## Calculated volume per atom, density and formation energy for crystals that contain niobium

The table below lists the volume per atom, density and formation energy of 9 crystals that contain niobium, calculated with PBE in VASP. The mean atomic mass in the table is not a result of the calculations but follows directly from the formula.

```json
[
  {"crystal": "Nb3Ni (Cu3Au type)", "mean atomic mass (u)": 84.4, "volume per atom (Å³)": 16.4, "density (g/cm³)": 8.53, "formation energy (eV/atom)": 0.090},
  {"crystal": "TaNb2WMo (Amm2)", "mean atomic mass (u)": 129.3, "volume per atom (Å³)": 17.1, "density (g/cm³)": 12.52, "formation energy (eV/atom)": -0.091},
  {"crystal": "TiNb2Co9 (Cmmm)", "mean atomic mass (u)": 63.7, "volume per atom (Å³)": 11.9, "density (g/cm³)": 8.91, "formation energy (eV/atom)": -0.199},
  {"crystal": "TaNbSe5 (Cmcm)", "mean atomic mass (u)": 95.5, "volume per atom (Å³)": 40.1, "density (g/cm³)": 3.95, "formation energy (eV/atom)": -0.297},
  {"crystal": "NbAlRu2 (P4/mmm)", "mean atomic mass (u)": 80.5, "volume per atom (Å³)": 14.8, "density (g/cm³)": 9.04, "formation energy (eV/atom)": -0.583},
  {"crystal": "Nb2WCN2 (Imm2)", "mean atomic mass (u)": 68.3, "volume per atom (Å³)": 10.8, "density (g/cm³)": 10.46, "formation energy (eV/atom)": -0.762},
  {"crystal": "Ca4NbBiS8 (C2/m)", "mean atomic mass (u)": 51.3, "volume per atom (Å³)": 25.5, "density (g/cm³)": 3.34, "formation energy (eV/atom)": -1.258},
  {"crystal": "TaNbVMoO8 (Cmm2)", "mean atomic mass (u)": 45.7, "volume per atom (Å³)": 11.6, "density (g/cm³)": 6.55, "formation energy (eV/atom)": -2.355},
  {"crystal": "Li2NbV3O8 (R-3m)", "mean atomic mass (u)": 27.7, "volume per atom (Å³)": 10.7, "density (g/cm³)": 4.31, "formation energy (eV/atom)": -2.379}
]
```

We can see a general tendency here: where the volume per atom is larger, the mean atomic mass is mostly higher as well. The tendency does not hold for Ca4NbBiS8 and NbAlRu2. With a larger volume per atom (25.5 Å³ against 14.8 Å³), Ca4NbBiS8 still has a lower mean atomic mass (51.3 u against 80.5 u). Of the crystals in the table, TaNbSe5 has the largest volume per atom, 40.1 Å³, and Li2NbV3O8 the smallest, 10.7 Å³. As a rule, PBE overestimates volumes slightly, so the resulting densities come out slightly too low. These calculations do not show whether each crystal here can be made, and a few of them exist only on paper.